## Point defects in crystals that contain fluorine: change in volume per atom and distance to the site's neighbours

The table lists the change in volume per atom and distance to the site's neighbours of 14 point defects in crystals that contain fluorine, calculated with PET-OMat-S+D3(BJ) in UPET.

| crystal | crystal structure | defect | change in volume (%) | mean distance to neighbours (Å) |
|---|---|---|---|---|
| LiVF3 | R3c | 12.5% Ti | 0.052 | 2.10 |
| CsMgF3 | cubic perovskite | 12.5% In | 3.509 | 2.28 |
| TiSnF8 | Cmmm | Pb-doped, cell of 40 atoms | 4.272 | 2.09 |
| KNbF6 | P4_2/mcm | Mo-doped, cell of 32 atoms | -0.358 | 1.91 |
| Na2BrF | P4/mmm | O-doped, cell of 32 atoms | -4.206 | 2.36 |
| BaSr3F8 | Pm-3m | Lu-doped, cell of 24 atoms | -2.044 | 2.28 |
| MgHgF4 | Cmmm | S-doped, −0.8% biaxial strain in the (100) plane, cell of 24 atoms | 1.205 | 2.37 |
| SrF2 | I4/mmm | La-doped, −2.25% biaxial strain in the (001) plane, cell of 24 atoms | 1.541 | 2.46 |
| LiHF2 | R-3m | Cd-doped, cell of 64 atoms | 2.764 | 2.24 |
| Cs2SiF6 | Fm-3m | Ge-doped, cell of 36 atoms | 0.979 | 1.84 |
| CaCdF4 | Pmmn | Sb-doped, cell of 24 atoms | 3.131 | 2.34 |
| MgZnF4 | Cmmm | Al-doped, cell of 24 atoms | 1.300 | 1.86 |
| SbAsF6 | Pm | Si-doped, cell of 32 atoms | -0.003 | 1.62 |
| CuHClF | R3m | Pb-doped, −1% biaxial strain in the (0001) plane, cell of 32 atoms | 2.901 | 2.65 |

The distance to the site's neighbours and the change in volume per atom show no clear relation in this table. For O-doped Na2BrF the distance to the site's neighbours is 2.36 Å and the change in volume per atom is -4.206 %. For Sb-doped CaCdF4 they are 2.34 Å and 3.131 %, so only the change in volume per atom differs clearly.